Listed: minimum direct gaps of 15 crystals that contain carbon, computed with LDA in Quantum ESPRESSO. Structures were relaxed beforehand with PBE, not with the method used here. The mean atomic mass is given by the chemical formula alone and was not calculated.

```
crystal   structure  minimum direct gap (eV)  mean atomic mass (u)
Zr2Si3C5        R3m                    0.265                  32.7
Na2PtC2       P-3m1                    0.297                  53.0
SiPbC2          R3m                    0.705                  64.8
HfSiC2         P3m1                    0.875                  57.6
K2PtC2        P-3m1                    0.878                  59.5
SiC5N8          I-4                    1.127                  14.3
Cs2PtC2       P-3m1                    1.191                  97.0
SiC            R-3m                    1.798                  20.0
GeSiC2          R3m                    2.687                  31.2
Si2SnCO8         C2                    2.788                  26.2
SiC            P3m1                    2.908                  20.0
NaLiC2         C2/c                    3.409                  13.5
Li2CO3         C2/c                    5.087                  12.3
CO2             R32                    5.995                  14.7
CO2        P4_12_12                    6.614                  14.7
```

Of all entries, CO2 (P4_12_12) has the largest minimum direct gap (6.614 eV) and Zr2Si3C5 the smallest (0.265 eV). A higher mean atomic mass mostly goes with a smaller minimum direct gap here. Against this trend, the minimum direct gap of Cs2PtC2 (1.191 eV) is larger than that of Zr2Si3C5 (0.265 eV), even though the mean atomic mass of Cs2PtC2 (97.0 u) is higher than that of Zr2Si3C5 (32.7 u). A further exception is found for Si2SnCO8 and SiC5N8: Si2SnCO8 has the higher mean atomic mass (26.2 u against 14.3 u), yet its minimum direct gap is larger than that of SiC5N8 (2.788 eV against 1.127 eV). The mean minimum direct gap is 5.121 eV for the 4 crystals that contain oxygen and 1.467 eV for all others.